Below are 15 crystals that contain copper. Their density and mean nearest-neighbour distance were calculated with PBEsol. The program was Quantum ESPRESSO 7.5. Note the difference between the columns. The mean atomic mass follows from the formula, not from the calculations.

<table>
<tr><th>crystal</th><th>density (g/cm³)</th><th>mean nearest-neighbour distance (Å)</th><th>mean atomic mass (u)</th></tr>
<tr><td>Cu2AgRh (P2/m)</td><td>10.508</td><td>2.630</td><td>84</td></tr>
<tr><td>TiCu2AgW (I4mm)</td><td>10.978</td><td>2.665</td><td>93</td></tr>
<tr><td>Al6Ni4CuPt (Pm)</td><td>7.354</td><td>2.486</td><td>55</td></tr>
<tr><td>TiZnCu2 (Heusler)</td><td>7.773</td><td>2.555</td><td>60</td></tr>
<tr><td>AlNiCuAg (P4mm)</td><td>8.230</td><td>2.502</td><td>64</td></tr>
<tr><td>TiCuAgRu (P4mm)</td><td>9.325</td><td>2.574</td><td>80</td></tr>
<tr><td>AlCu3 (Cu3Au type)</td><td>7.553</td><td>2.567</td><td>54</td></tr>
<tr><td>Al7CoCu4 (Cmm2)</td><td>5.051</td><td>2.406</td><td>42</td></tr>
<tr><td>ScZnCdCuS4 (I-4)</td><td>4.101</td><td>2.341</td><td>52</td></tr>
<tr><td>HfCu2Si2 (I4/mmm)</td><td>8.676</td><td>2.400</td><td>72</td></tr>
<tr><td>CdCu2SiTe4 (I-42m)</td><td>5.884</td><td>2.584</td><td>97</td></tr>
<tr><td>Mg2Cu2SeS3 (P3m1)</td><td>3.579</td><td>2.310</td><td>44</td></tr>
<tr><td>NbAlCu2 (Heusler)</td><td>7.452</td><td>2.615</td><td>62</td></tr>
<tr><td>GaCuSiSe4 (Aem2)</td><td>5.017</td><td>2.317</td><td>68</td></tr>
<tr><td>SrCu2Si2 (I4/mmm)</td><td>5.359</td><td>2.559</td><td>54</td></tr>
</table>

- No crystal in the table has a mean nearest-neighbour distance above that of TiCu2AgW, which is 2.665 Å. No crystal has one below that of Mg2Cu2SeS3, which is 2.310 Å.
- Crystals with a larger mean nearest-neighbour distance mostly have a higher density as well.
- Compare CdCu2SiTe4 with HfCu2Si2. CdCu2SiTe4 has a mean nearest-neighbour distance of 2.584 Å, HfCu2Si2 one of 2.400 Å. Still, CdCu2SiTe4 has a lower density, with 5.884 g/cm³ against 8.676 g/cm³.
- Compare Al7CoCu4 with HfCu2Si2. The mean nearest-neighbour distance is almost equal, 2.406 Å against 2.400 Å. The density is not, 5.051 g/cm³ against 8.676 g/cm³.